**Table of maximum atomic spin moment, density of states near the Fermi level and change in volume per atom for iron-doped crystals that contain platinum**

In the table, 9 iron-doped crystals that contain platinum are listed together with their maximum atomic spin moment, density of states near the Fermi level and change in volume per atom, obtained from PBEsol calculations performed in VASP 6.6.1.

```
crystal	crystal structure	defect	max. spin moment of an atom (μB)	DOS within 0.4 eV of the Fermi level (states/eV per atom)	change in volume (%)
MnNi6Pt	Fm-3m	Fe-doped, cell of 32 atoms	3.465	1.18	-0.199
AuPt3	Cu3Au type	Fe-doped, cell of 32 atoms	3.250	1.02	-0.935
PtIrMo6	Pm-3	Fe-doped, cell of 32 atoms	2.188	1.01	-0.577
NiCu6Pt	P4/mmm	Fe-doped, cell of 32 atoms	2.829	0.62	-0.847
Al4CoPtRu2	P4/mmm	Fe-doped, cell of 32 atoms	0.136	0.49	-0.810
Al2CoPt	P4/mmm	Fe-doped, cell of 32 atoms	0.800	0.42	-0.119
Mg3AlPt2	Fd-3m	Fe-doped, cell of 24 atoms	1.915	0.41	-0.556
CoPtO2	R-3m	Fe-doped, cell of 28 atoms	0.753	0.35	0.135
Pt2Si	Fmmm	Fe-doped, +1.2% biaxial strain in the (110) plane, cell of 24 atoms	0.636	0.35	-0.377
```

In general, the maximum atomic spin moment is larger where the density of states near the Fermi level is higher. This does not hold for Fe-doped Al4CoPtRu2 compared with Fe-doped Mg3AlPt2. With a higher density of states near the Fermi level, 0.49 states/eV per atom versus 0.41 states/eV per atom, Fe-doped Al4CoPtRu2 nonetheless has a smaller maximum atomic spin moment, 0.136 μB versus 1.915 μB. The 3 crystals that contain cobalt have a mean density of states near the Fermi level of 0.42 states/eV per atom, against 0.77 states/eV per atom for the rest.